Computed ionisation energy and electron affinity for films with (010) faces

This brief records the ionisation energy and electron affinity calculated for 12 films with (010) faces. All values came from PBE+D3 calculations run in CP2K. The calculations used structures relaxed beforehand with PBE.

```json
[
  {"crystal": "SiO2(010)", "crystal structure": "Pna2_1", "film": "10.7 Å", "ionisation energy (eV)": 8.131, "electron affinity (eV)": 4.1},
  {"crystal": "BaCa2F6(010)", "crystal structure": "Immm", "film": "8.7 Å", "ionisation energy (eV)": 7.052, "electron affinity (eV)": 2.1},
  {"crystal": "Ag2O3(010)", "crystal structure": "Fdd2", "film": "12.9 Å", "ionisation energy (eV)": 6.928, "electron affinity (eV)": 6.7},
  {"crystal": "GaInS3(010)", "crystal structure": "Cm", "film": "5.8 Å", "ionisation energy (eV)": 6.221, "electron affinity (eV)": 4.4},
  {"crystal": "MgZn3O4(010)", "crystal structure": "Amm2", "film": "7.9 Å", "ionisation energy (eV)": 5.876, "electron affinity (eV)": 5.8},
  {"crystal": "Ge2SnN4(010)", "crystal structure": "P2_1/m", "film": "8.1 Å", "ionisation energy (eV)": 5.856, "electron affinity (eV)": 5.7},
  {"crystal": "Cd3HgSe2S2(010)", "crystal structure": "Cm", "film": "8.6 Å", "ionisation energy (eV)": 5.825, "electron affinity (eV)": 4.4},
  {"crystal": "Al2Ga2InAs5(010)", "crystal structure": "Cm", "film": "6.2 Å", "ionisation energy (eV)": 5.152, "electron affinity (eV)": 4.7},
  {"crystal": "CuSbS2(010)", "crystal structure": "Pnma", "film": "7.7 Å", "ionisation energy (eV)": 5.082, "electron affinity (eV)": 4.3},
  {"crystal": "CuBiTeSe(010)", "crystal structure": "Pmc2_1", "film": "13.1 Å", "ionisation energy (eV)": 4.641, "electron affinity (eV)": 4.5},
  {"crystal": "AlGa3Bi2As2(010)", "crystal structure": "Cm", "film": "10.8 Å", "ionisation energy (eV)": 4.515, "electron affinity (eV)": 4.1},
  {"crystal": "BaSeS(010)", "crystal structure": "Cc", "film": "9.9 Å", "ionisation energy (eV)": 4.399, "electron affinity (eV)": 3.3}
]
```

SiO2(010) had the highest ionisation energy, at 8.131 eV, and BaSeS(010) the lowest, at 4.399 eV. Sorting by the ionisation energy did not bring the electron affinity into any clear order here. Averaged over the 3 crystals that contain oxygen, the ionisation energy was 6.978 eV, against 5.416 eV for the rest.